For 14 crystals that contain oxygen, the table gives the minimum direct gaps that VASP 6.6.1 yields at the r2SCAN level. A relaxation with PBE precedes these calculations and fixes the structures. The column for mean atomic mass follows directly from each formula and involves no calculation of the crystal.

| crystal | structure | mean atomic mass (u) | minimum direct gap (eV) |
|---|---|---|---|
| Sr6SiGeO2 | Pmma | 65.84 | 0.488 |
| Ta2ZnO6 | P4_2/mnm | 58.14 | 3.303 |
| Ba3Nb2O8 | R-3m | 55.83 | 5.285 |
| CsNbO3 | cubic perovskite | 54.76 | 1.694 |
| BaSrZr2O6 | Amm2 | 50.34 | 4.058 |
| BaSrZr2O6 | Cmmm | 50.34 | 3.922 |
| LuGa3O6 | R3 | 48.01 | 3.490 |
| ZrSnO4 | P-4m2 | 45.66 | 2.341 |
| MgZn3CdO5 | R3m | 41.28 | 0.720 |
| MgZn3O4 | R3m | 35.56 | 1.481 |
| YAl2InO6 | R32 | 35.37 | 2.810 |
| ScAlGaInO6 | R3 | 35.25 | 3.849 |
| Mg4NbInO8 | I-4 | 30.92 | 3.223 |
| TiSiO4 | F222 | 23.32 | 4.117 |

The table places Ba3Nb2O8 at the top in minimum direct gap, with 5.285 eV, and Sr6SiGeO2 at the bottom, with 0.488 eV. We find no clear link between the minimum direct gap and the mean atomic mass in this set. For the 3 crystals that contain barium, the mean minimum direct gap is 4.422 eV, while the remaining crystals average 2.501 eV.